We calculated the lattice parameter a and formation energy of 6 crystals of space group Fm-3m that contain oxygen with WC, using Quantum ESPRESSO, and list them in the following table.

```
crystal     a (Å)  formation energy (eV/atom)
K2TaNbO6   7.9714                     −2.6589
Ba2ZrTiO6  8.1499                     −3.3013
Sr2ZrTiO6  8.0229                     −3.2843
Cs2TaNbO6  8.1917                     −2.4278
Rb2TaNbO6  8.0499                     −2.5827
Na2TaNbO6  7.8902                     −2.6059
```

Compared across the table, formation energy and lattice parameter a follow no evident pattern. Of all entries, Cs2TaNbO6 has the highest formation energy, at −2.4278 eV/atom, and Ba2ZrTiO6 the lowest formation energy, at −3.3013 eV/atom.